### Longitudinal speed of sound and Poisson's ratio of crystals of three elements

Calculated values only: longitudinal speed of sound and Poisson's ratio of 9 crystals of three elements, obtained with VASP at the BLYP level.

```
crystal,structure,longitudinal speed of sound (km/s),Poisson's ratio
V2FeW,Heusler,5.72,0.311
V2FeMo,Heusler,6.49,0.310
TiNbAl2,P4/mmm,6.36,0.293
BaTaO3,cubic perovskite,5.80,0.276
HfGeO4,Cmmm,6.72,0.268
BaZrO3,cubic perovskite,6.62,0.243
BaTiO3,cubic perovskite,7.04,0.234
LiZnAs,half-Heusler,4.62,0.199
LiZnP,half-Heusler,5.78,0.180
```

The longitudinal speed of sound and the Poisson's ratio do not follow each other in any clear way here. V2FeW and LiZnP have nearly the same longitudinal speed of sound (5.72 km/s and 5.78 km/s) but clearly different Poisson's ratios: 0.311 and 0.180.